# Crystals of space group Pm and their computed minimum direct gaps

For 11 crystals of space group Pm I ran GLLB-SC calculations in GPAW. The table shows the resulting minimum direct gaps. All geometries had been relaxed with PBE+D3(BJ) before I ran these calculations. The mean atomic mass column comes straight from the chemical formula, not from the calculations.

| crystal | minimum direct gap (eV) | mean atomic mass (u) |
|---|---|---|
| Sn4Se3S5 | 1.75 | 73 |
| ZrHfS6 | 2.12 | 58 |
| HfSeS | 1.07 | 97 |
| PtSnSeS3 | 1.25 | 81 |
| SnSeS | 1.60 | 77 |
| ZrHfSe3S | 1.16 | 90 |
| Mo4SeS7 | 1.69 | 57 |
| NbAlBr2N2 | 3.11 | 51 |
| WMoS4 | 1.97 | 68 |
| W2Mo2SeS7 | 1.72 | 72 |
| Mo4Te3Se2S3 | 1.23 | 85 |

NbAlBr2N2 has the largest minimum direct gap in the table at 3.11 eV, and HfSeS has the smallest minimum direct gap at 1.07 eV. The mean atomic mass and the minimum direct gap run against each other fairly well: a higher mean atomic mass mostly means a smaller minimum direct gap, with some exceptions. It doesn't hold for every pair. For Sn4Se3S5 I get a mean atomic mass of 73 u and a minimum direct gap of 1.75 eV, for Mo4SeS7 a mean atomic mass of 57 u and a minimum direct gap of 1.69 eV, so Sn4Se3S5 has the higher mean atomic mass but its minimum direct gap is larger. Averaged over the 8 crystals that contain selenium, the minimum direct gap is 1.43 eV. For the rest it is 2.40 eV.